This data set lists the distance to the site's neighbours, maximum gap near the Fermi level and change in volume per atom of 9 point defects in crystals that contain zinc, all calculated with PBE in VASP.

```
crystal	crystal structure	defect	mean distance to neighbours (Å)	max. gap near the Fermi level (eV)	change in volume (%)
Mg4ZnO5	C2/m	H-doped, cell of 30 atoms	2.23	3.4	1.84
ZnS	wurtzite	12.5% P	2.33	1.7	0.20
MgZnSn2O6	R3	Ga-doped, cell of 40 atoms	2.00	1.6	0.47
Zn5Se2S3	Cm	10% Ga	2.50	1.1	2.44
ZnSe	wurtzite	16.7% Al, +2% biaxial strain in the (0001) plane	2.47	1.1	1.49
Zn2SeS	P3m1	11.1% Cl	2.64	1.1	1.62
ZnAl6SnN8	Pm	O-doped, cell of 32 atoms	2.04	1.0	0.66
Zn3Se2S	Imm2	10% Sb	2.58	1.0	1.58
ZnTe	I-4m2	12.5% I, −1.2% biaxial strain in the (001) plane	2.87	0.9	2.94
```

Of all entries, ZnTe with 12.5% I has the largest distance to the site's neighbours, at 2.87 Å, while Ga-doped MgZnSn2O6 has the smallest distance to the site's neighbours, at 2.00 Å. The changes in volume per atom and distances to the site's neighbours in the table broadly rise together, so that a crystal with a larger change in volume per atom usually also has a larger distance to the site's neighbours. Set against ZnSe with 16.7% Al, H-doped Mg4ZnO5 breaks the pattern: with 1.84 % its change in volume per atom is larger than the 1.49 % of ZnSe with 16.7% Al, but with 2.23 Å its distance to the site's neighbours is smaller than the 2.47 Å of ZnSe with 16.7% Al. A further exception is Zn5Se2S3 with 10% Ga, which has a larger change in volume per atom than Zn2SeS with 11.1% Cl (2.44 % against 1.62 %), yet its distance to the site's neighbours, at 2.50 Å, is smaller than that of Zn2SeS with 11.1% Cl, which is 2.64 Å.